A comparison of density, mean nearest-neighbour distance, formation energy and band gap across crystals of space group P-6m2 that contain oxygen

This table summarises the density, mean nearest-neighbour distance, formation energy and band gap of 16 crystals of space group P-6m2 that contain oxygen. The values are not measured but were calculated with PBEsol in VASP.

| crystal | density (g/cm³) | mean nearest-neighbour distance (Å) | formation energy (eV/atom) | band gap (eV) |
|---|---|---|---|---|
| Sc2ZnSiO6 | 4.250 | 1.87 | -2.774 | 0.61 |
| Mg3ZnO4 | 3.776 | 2.01 | -2.428 | 2.32 |
| Mg5CdO6 | 3.809 | 2.06 | -2.412 | 1.74 |
| Sc2CdSnO6 | 5.264 | 2.05 | -2.290 | 0.00 |
| Sc2CuSO3 | 3.839 | 2.07 | -2.198 | 0.00 |
| Al2AgAuO4 | 7.969 | 1.96 | -2.020 | 0.53 |
| MgIn2GeO6 | 5.921 | 1.96 | -1.786 | 0.00 |
| RbCdCO3F | 4.510 | 1.79 | -1.763 | 1.66 |
| MgIn2SnO6 | 6.141 | 2.03 | -1.755 | 0.00 |
| RbZnCO3F | 4.120 | 1.73 | -1.685 | 0.99 |
| MnIn2FeO6 | 6.201 | 1.99 | -1.558 | 0.00 |
| ScTlCu2O4 | 6.621 | 1.91 | -1.503 | 0.00 |
| GeSnO4 | 2.871 | 1.77 | -1.412 | 2.01 |
| CsCdHCO3 | 4.659 | 1.74 | -1.140 | 0.59 |
| Ag2SiPbO4 | 7.053 | 2.01 | -0.848 | 0.37 |
| Rb6CuAuO2 | 4.010 | 2.87 | -0.503 | 1.05 |

Crystals with a higher density tend, on the whole, to have a smaller band gap. CsCdHCO3 departs from this trend. Its density is higher than that of Sc2CuSO3 (4.659 g/cm³ against 3.839 g/cm³), yet its band gap is larger (0.59 eV against 0.00 eV). Another such case is that of Al2AgAuO4 and Sc2CdSnO6. The density of Al2AgAuO4, 7.969 g/cm³, is higher than that of Sc2CdSnO6, 5.264 g/cm³, whereas the band gap of Al2AgAuO4 (0.53 eV) is larger than that of Sc2CdSnO6 (0.00 eV). A similar density does not guarantee a similar band gap: Mg5CdO6 and Sc2CuSO3, at 3.809 g/cm³ and 3.839 g/cm³, have a band gap of 1.74 eV and 0.00 eV respectively.

It is generally found that PBEsol yields band gaps smaller than those measured.